The values of ionisation energy and electron affinity shown here for 7 films with (10-10) faces were obtained from calculations with WC, run in GPAW. All crystals were first relaxed with r2SCAN, and the calculations were then performed on the relaxed structures.

\begin{tabular}{lrrrr}
\hline
crystal & crystal structure & film & ionisation energy (eV) & electron affinity (eV) \\
\hline
ZnO(10-10) & wurtzite & 11.4 Å & 5.8 & 4.900 \\
MgS(10-10) & wurtzite & 10.5 Å & 6.4 & 3.329 \\
GaSb(10-10) & wurtzite & 11.2 Å & 4.5 & 4.103 \\
MoBiF6(10-10) & R-3 & 4.9 Å & 4.9 & 3.844 \\
SiC(10-10) & wurtzite & 10.7 Å, H-capped & 4.9 & 2.293 \\
CdSe(10-10) & wurtzite & 11.4 Å & 5.7 & 4.595 \\
Mg3Zn2CdTe6(10-10) & P31m & 20.1 Å & 5.5 & 3.857 \\
\hline
\end{tabular}

No clear connection between ionisation energy and electron affinity can be seen among these crystals. In ionisation energy, the table spans from GaSb(10-10), at 4.5 eV, up to MgS(10-10), at 6.4 eV.